Calculated minimum direct gaps for 10 crystals that contain lead are given in the table. The calculations used HSE06 as implemented in the unnamed code. Structural relaxation was carried out separately, with r2SCAN, prior to these calculations. Note that the mean atomic mass column comes from the chemical formula, not from the calculations.

```
crystal     structure  mean atomic mass (u)  minimum direct gap (eV)
MoPbO4         I4_1/a                  61.2                      3.9
HfSnPb2O6      P4/mmm                  80.8                      3.6
CuPbAsO4          P-1                  58.5                      3.4
CrPb2O5          C2/m                  68.3                      3.0
Ba2ZrPbO6      P4/mmm                  66.9                      2.2
Cd4PbSe5         C2/m                 105.2                      1.7
ZnPb2Te2Se     I4/mmm                 135.7                      1.1
Pb3Se2S          C2/m                 135.3                      0.8
MgSnPb2Te4       P2/m                 133.5                      0.7
Pb4Te2SeS      P4/mmm                 149.4                      0.4
```

The minimum direct gap ranges from 0.4 eV for Pb4Te2SeS to 3.9 eV for MoPbO4. On the whole, the mean atomic mass runs against the minimum direct gap: where the minimum direct gap is larger, the mean atomic mass is usually lower. An exception is HfSnPb2O6: its minimum direct gap (3.6 eV) is larger than that of Ba2ZrPbO6 (2.2 eV), yet its mean atomic mass (80.8 u) is higher than that of Ba2ZrPbO6 (66.9 u). The same departure from the tendency appears for ZnPb2Te2Se and MgSnPb2Te4. Although ZnPb2Te2Se has the larger minimum direct gap of the two (1.1 eV versus 0.7 eV), its mean atomic mass is higher: 135.7 u against 133.5 u.